### A look at band gap, mean nearest-neighbour distance and formation energy in crystals that contain sulfur

None of the values below were measured. The band gap, mean nearest-neighbour distance and formation energy of these 13 crystals that contain sulfur were calculated with r2SCAN+D3(BJ) in VASP 6.6.1.

| crystal | structure | band gap (eV) | mean nearest-neighbour distance (Å) | formation energy (eV/atom) |
|---|---|---|---|---|
| Nb2TeSe2S | P3m1 | 0.000 | 2.59 | -0.9209 |
| PtW3Se3S5 | P3m1 | 0.000 | 2.44 | -0.5842 |
| Cu2WS4 | I-42m | 1.618 | 2.25 | -0.5682 |
| BiSbS2I2 | Pmn2_1 | 1.881 | 2.75 | -0.5906 |
| TaMo3S8 | Pmm2 | 0.000 | 2.41 | -1.0972 |
| Ti4SeS7 | P3m1 | 0.000 | 2.43 | -1.5389 |
| Nb4Te5S3 | Pm | 0.000 | 2.60 | -0.7658 |
| In6Te2Se3S | Cm | 0.835 | 2.65 | -0.5897 |
| SiSbS3 | R-3 | 1.053 | 2.26 | -0.5030 |
| Ag2C2SN2O | Pm | 2.268 | 1.48 | -0.0241 |
| SiGeS4 | I4_1/a | 1.470 | 2.16 | -0.6103 |
| In4Se3S3 | P2/m | 0.504 | 2.61 | -0.7153 |
| TaW3S8 | P-6m2 | 0.000 | 2.42 | -1.0378 |

As a rule, band gap and formation energy rise together in this table. The tendency has exceptions, among them In4Se3S3 and PtW3Se3S5. Although the band gap of In4Se3S3 is larger, at 0.504 eV against 0.000 eV, its formation energy is lower: -0.7153 eV/atom against -0.5842 eV/atom.